Calculated maximum zone-centre phonon frequency without LO shift, lattice parameter c and shear modulus for crystals of space group P4_2/mnm that contain oxygen

The values in the following table are the maximum zone-centre phonon frequency without LO shift, lattice parameter c and shear modulus of 9 crystals of space group P4_2/mnm that contain oxygen. I obtained them from PET-MAD-S 1.6 calculations carried out in UPET.

```
crystal  max. phonon at Γ, no LO shift (cm⁻¹)  c (Å)  shear modulus (GPa)
SnO2                                    758.7   3.21                98.51
ZnO                                     586.5   3.25                34.46
TiO2                                    781.5   2.95               117.37
MgO                                     616.3   3.27                41.81
GeO2                                    841.4   2.87               146.49
HfO2                                    799.3   3.23               108.66
CdO                                     499.0   3.64                11.70
SiO2                                    931.0   2.67               221.67
ZrO2                                    774.0   3.26                86.53
```

On the whole, the maximum zone-centre phonon frequency without LO shift is higher where the shear modulus is higher. Compare SnO2 and ZrO2. Although the shear modulus of SnO2 (98.51 GPa) is higher than that of ZrO2 (86.53 GPa), the maximum zone-centre phonon frequency without LO shift of SnO2 (758.7 cm⁻¹) is lower than that of ZrO2 (774.0 cm⁻¹). The shear modulus changes direction along the series TiO2 117.37 GPa, ZrO2 86.53 GPa, HfO2 108.66 GPa, in which only one element moves down its group.